Effective electron mass and formation energy across crystals of space group P2/m

We now look at 10 crystals of space group P2/m. Their effective electron mass and formation energy, as given below, come from PBE+D3(BJ) calculations carried out in VASP.

```
crystal    electron mass (mₑ)  formation energy (eV/atom)
BiSbTeSeS                0.14                       -0.26
BiSbTeS2                 0.21                       -0.27
HfSeS                    0.39                       -1.51
MgPb3I8                  0.39                       -1.03
NaGaH4O4                 0.42                       -1.35
CaCdCl4                  0.48                       -1.85
CaMgCl4                  0.51                       -2.24
LiInI2Br2                0.53                       -1.17
ZrTiN2Cl2                1.31                       -1.76
Sc2PBrCl2                3.00                       -1.54
```

- The highest formation energy in the table belongs to BiSbTeSeS (-0.26 eV/atom). The lowest formation energy belongs to CaMgCl4 (-2.24 eV/atom).
- Crystals with a larger effective electron mass mostly have a lower formation energy, although this is a tendency rather than a strict rule.
- Not every pair follows this. Although Sc2PBrCl2 has a larger effective electron mass than CaMgCl4 (3.00 mₑ against 0.51 mₑ), its formation energy is higher (-1.54 eV/atom against -2.24 eV/atom).
- Averaged over the 4 crystals that contain chlorine, the formation energy is -1.85 eV/atom, compared with -0.93 eV/atom for the remaining crystals.